# Crystals that contain zinc: volume per atom, formation energy and density

This table contains volume per atom, formation energy and density of 6 crystals that contain zinc. The values come from PBEsol calculations run in the unnamed plane-wave code.

| crystal | structure | volume per atom (Å³) | formation energy (eV/atom) | density (g/cm³) |
|---|---|---|---|---|
| Zn13Fe | C2/m | 13.73 | -0.0357 | 7.8 |
| SrZn2Ag | P4/mmm | 20.73 | -0.0612 | 6.5 |
| Zn2CuO3 | Imm2 | 11.59 | -1.0613 | 5.8 |
| ZnCd2Se3 | I2_12_12_1 | 23.19 | -0.4888 | 6.3 |
| CaZn5CdPt5 | P3m1 | 17.16 | -0.3865 | 11.7 |
| ZnCdHgSe3 | P3m1 | 26.38 | -0.4541 | 6.5 |

Where the density is higher, the formation energy is usually higher too. CaZn5CdPt5 and Zn13Fe do not follow this tendency. CaZn5CdPt5 has the higher density (11.7 g/cm³ against 7.8 g/cm³), but its formation energy is lower (-0.3865 eV/atom against -0.0357 eV/atom). The formation energy ranges from -1.0613 eV/atom for Zn2CuO3 to -0.0357 eV/atom for Zn13Fe.